Comparing density and Young's modulus across crystals of space group P3m1

Here we have calculated the density and Young's modulus for 11 crystals of space group P3m1, using PBEsol as the method and the unnamed code as the program, and collected the results in a table.

\begin{tabular}{lrr}
\hline
crystal & density (g/cm³) & Young's modulus (GPa) \\
\hline
Ta2Nb3MoC6 & 10.32 & 544.93 \\
TaVCN & 10.84 & 489.73 \\
Zr2HfC2N & 8.98 & 450.59 \\
B3Sb2As & 5.93 & 227.34 \\
TaNbSi & 9.72 & 109.32 \\
Ba2Sr3Ta2Nb2O15 & 6.78 & 98.46 \\
Si3Ge3Sn2 & 4.58 & 94.91 \\
AlGaInSb3 & 5.19 & 65.10 \\
In6SbAs4P & 5.50 & 63.97 \\
InAlSb2 & 5.03 & 61.68 \\
Cd2H2BrClO2 & 5.05 & 38.41 \\
\hline
\end{tabular}

As a rule of thumb for this table, a higher Young's modulus mostly comes with a higher density, even if not every pair of crystals follows it. We should not expect the rule to hold for every pair. For Si3Ge3Sn2 and In6SbAs4P, the Young's modulus values are 94.91 GPa and 63.97 GPa, so Si3Ge3Sn2 has the higher one, but the density values are 4.58 g/cm³ and 5.50 g/cm³, and the density of Si3Ge3Sn2 is lower. Reading down the column, we find that the Young's modulus is highest for Ta2Nb3MoC6, at 544.93 GPa, and lowest for Cd2H2BrClO2, at 38.41 GPa. Averaged over the 3 crystals that contain carbon, the Young's modulus is 495.08 GPa. For all the other crystals, the average is 94.90 GPa. A calculation of this kind does not reveal whether each crystal can be made in practice, and some of the crystals here exist only on paper.